## Calculated values of density and band gap for crystals of space group P4/mmm that contain tellurium

The following table gives calculated values of the density and band gap for 6 crystals of space group P4/mmm that contain tellurium. All calculations were carried out with PBE+D3(BJ) in CP2K 2026.2.

| crystal | density (g/cm³) | band gap (eV) |
|---|---|---|
| Cs2KTeH | 3.8 | 1.581 |
| Sr2TeSe | 4.7 | 2.059 |
| CaTe3 | 5.5 | 0.000 |
| Ca2TeSe | 4.2 | 1.597 |
| Cd6TeSe2S3 | 6.5 | 0.000 |
| CsK2TeH | 3.3 | 2.190 |

The density and the band gap largely ran against each other: a higher density usually came with a smaller band gap. This did not hold for Sr2TeSe and Cs2KTeH. The density of Sr2TeSe was higher (4.7 g/cm³ against 3.8 g/cm³), while its band gap was larger (2.059 eV against 1.581 eV). Band gaps calculated with PBE+D3(BJ) are usually smaller than measured ones.